The table summarizes rVV10 results from the unnamed code for the layer spacing and mean nearest-neighbour distance of 9 sheets that contain tin.

```
crystal           form  layer spacing (Å)  mean nearest-neighbour distance (Å)
Si6GeSn2PbC6  2 layers             14.689                                2.027
Sn4Se7S       2 layers              6.025                                2.735
GeSnSb4Se8    2 layers             13.037                                2.857
GeSnSeS       2 layers              5.508                                2.581
CdSnSeS       2 layers              7.953                                2.640
Sn2TeSeS2     2 layers              6.248                                2.714
GeSnS2        5 layers              5.557                                2.540
SnTe          3 layers              6.385                                2.994
PtSn2Se3S3    2 layers              5.793                                2.570
```

The layer spacing does not follow the mean nearest-neighbour distance in any clear way across this set. Of all entries, SnTe shows the largest mean nearest-neighbour distance, 2.994 Å, and Si6GeSn2PbC6 the smallest, 2.027 Å.